**Computed effective hole mass and band gap for crystals of space group R3**

The table lists the effective hole mass and band gap of 10 crystals of space group R3, as calculated with LDA in GPAW 26.7.0. Structural relaxation had been carried out separately, with PBEsol, prior to these calculations. The mean atomic mass is not a calculated result. It follows directly from the chemical formula.

```
crystal,mean atomic mass (u),hole mass (mₑ),band gap (eV)
Ga7As3P4,60,0.1,1.1
Sc2AlGaSe6,66,0.3,0.7
MgZn3Cd2O6,45,0.4,0.6
AlGa2N3,35,0.5,2.7
CsCdP3O6,39,1.1,3.1
Al2S3,30,1.4,1.7
LiHgAs3O6,48,1.5,2.0
Li2TaNbO6,38,2.1,3.4
MgCdSn2O6,47,2.2,1.7
Mg2SiGeO6,25,2.2,4.6
```

Crystals with a larger effective hole mass mostly have a larger band gap as well. One exception is given by MgCdSn2O6 and CsCdP3O6, with values of effective hole mass of 2.2 mₑ and 1.1 mₑ and values of band gap of 1.7 eV and 3.1 eV. Here the crystal with the larger effective hole mass, MgCdSn2O6, has the smaller band gap. A further exception is given by MgZn3Cd2O6 and Ga7As3P4: the effective hole mass of MgZn3Cd2O6 is larger (0.4 mₑ against 0.1 mₑ), yet its band gap is smaller (0.6 eV against 1.1 eV). The 3 crystals that contain gallium have a mean effective hole mass of 0.3 mₑ, against 1.6 mₑ for the remaining crystals.